### Crystals of space group I-4m2: minimum direct gaps

The workflow computed minimum direct gaps for 12 crystals of space group I-4m2. It used LDA as the method and VASP 6.6.1 as the program. The results are collected in the following table. Before these calculations, the structures had been relaxed with r2SCAN. Unlike the other values, the mean atomic mass requires no calculation. The formula determines it.

```
crystal     minimum direct gap (eV)  mean atomic mass (u)
ScTaO4                          2.9                  48.3
NbVBi2O8                        2.6                  57.5
Sc3Si2N3O4                      2.2                  24.8
Si2C3                           1.6                  18.4
Al3Ga2P5                        1.5                  37.5
MgZn4O5                         1.0                  36.6
Al3Ga2As5                       1.0                  59.5
Ga3As2P                         0.7                  65.0
Al3Ga2Sb5                       0.5                  82.9
SiGe5                           0.4                  65.2
Cd5Te4Se                        0.3                 115.1
Sc2GeTe4                        0.2                  96.1
```

In this table, a higher mean atomic mass tends to go with a smaller minimum direct gap. The tendency has exceptions. The tendency does not hold for every pair. For ScTaO4, the mean atomic mass is higher than for Si2C3 (48.3 u and 18.4 u), but the minimum direct gap is larger (2.9 eV and 1.6 eV). The series Al3Ga2P5 1.5 eV, Al3Ga2As5 1.0 eV, Al3Ga2Sb5 0.5 eV replaces one element by the next one down its group. Each step lowers the minimum direct gap. The largest minimum direct gap in the table is that of ScTaO4, 2.9 eV. The smallest is that of Sc2GeTe4, 0.2 eV. Averaged over the 4 crystals that contain oxygen, the minimum direct gap is 2.2 eV. Averaged over the others, it is 0.8 eV.